**Crystals that contain oxygen: volume per atom and formation energy**

We calculate the volume per atom and formation energy of 10 crystals that contain oxygen with MACE-MPA-0 in MACE, and the following table reports the results. The formula of each crystal fixes its mean atomic mass, so this column is not a computed result.

```
crystal	structure	mean atomic mass (u)	volume per atom (Å³)	formation energy (eV/atom)
Zn2AlGa3O8	R-3m	35.4	10.56	-2.14
Zr2SiGeO8	I-4	34.3	10.58	-2.94
HfTiGe2O8	I-42m	41.6	10.61	-2.44
HfTaO4	P-4m2	70.6	10.94	-3.12
ZrTiO4	Pc	33.8	11.38	-3.34
In2CuSnO6	P-6m2	50.8	12.95	-1.38
Sr3ZnPtO6	R-3c	56.3	14.14	-2.15
Na4SnO4	P-1	30.5	15.62	-1.69
SrZrSO2	P4/mmm	48.6	18.12	-2.73
SiO2	Ima2	20.0	18.58	-2.98
```

The data reveal no systematic link between the mean atomic mass and the volume per atom. Among these crystals, SiO2 has the largest volume per atom, 18.58 Å³, and Zn2AlGa3O8 the smallest, 10.56 Å³.